# Crystals of space group I4/mcm: effective electron mass and band gap

The effective electron mass and band gap given here for 6 crystals of space group I4/mcm are computed values. They come from PBE calculations carried out with SIESTA 5.4.2. The atomic positions and cell shapes were taken from a prior PBEsol relaxation. The mean atomic mass is given for reference. It is obtained from the formula, not from the calculations.

| crystal | mean atomic mass (u) | electron mass (mₑ) | band gap (eV) |
|---|---|---|---|
| NaScTe2 | 80.79 | 0.60 | 0.66 |
| NaInTe2 | 98.25 | 0.22 | 0.59 |
| AlTlF4 | 51.23 | 0.54 | 4.23 |
| LaScO3 | 46.37 | 0.81 | 3.29 |
| Cs3ZnCl5 | 71.26 | 0.42 | 4.66 |
| NaAlTe2 | 76.29 | 0.28 | 1.32 |

In this table, the mean atomic mass mostly falls as the effective electron mass rises. A few crystals may depart from this. The trend does not hold for NaScTe2 and Cs3ZnCl5. NaScTe2 has a larger effective electron mass than Cs3ZnCl5 (0.60 mₑ and 0.42 mₑ). Its mean atomic mass of 80.79 u is still higher than the 71.26 u of Cs3ZnCl5. Of the crystals listed, 3 contain tellurium. These have a mean effective electron mass of 0.37 mₑ, compared with 0.59 mₑ for the remainder. Of all crystals listed, LaScO3 has the largest effective electron mass (0.81 mₑ). NaInTe2 has the smallest effective electron mass (0.22 mₑ).

Measured band gaps are usually larger than those obtained with PBE.